Using UPET at the PET-OMAD-S level, the mean nearest-neighbour distance and surface energy were worked out for 10 films with (100) faces that contain carbon, as the table shows.

| crystal | crystal structure | film | mean nearest-neighbour distance (Å) | surface energy (J/m²) |
|---|---|---|---|---|
| Zr4As4C(100) | I4/mmm | 7.0 Å | 2.4539 | 0.792 |
| Si2GeSnC2(100) | I-4m2 | 3.5 Å | 1.9539 | 0.963 |
| Si5Ge3C2(100) | I-4m2 | 5.4 Å | 2.1034 | 1.192 |
| Si4GeC(100) | Imm2 | 5.4 Å | 2.1258 | 1.278 |
| Ti3MoSi2C6(100) | C2 | 4.8 Å | 1.8695 | 1.749 |
| Ti4CN(100) | I-4m2 | 8.3 Å | 2.0376 | 1.943 |
| Hf2TaC3(100) | C2/m | 6.8 Å | 2.2022 | 1.953 |
| SrB2C2(100) | I4/mcm | 10.8 Å | 1.7382 | 2.300 |
| Nb2C(100) | Pnma | 16.3 Å | 2.1494 | 2.965 |
| ZrHfC2(100) | P4/nmm | 6.6 Å | 2.1584 | 3.435 |

The mean nearest-neighbour distance ranged from 1.7382 Å for SrB2C2(100) to 2.4539 Å for Zr4As4C(100). In this table, the mean nearest-neighbour distance and the surface energy showed no clear relation to each other. Si4GeC(100) and Nb2C(100) matched closely in mean nearest-neighbour distance, with 2.1258 Å and 2.1494 Å, while their surface energies of 1.278 J/m² and 2.965 J/m² were clearly apart.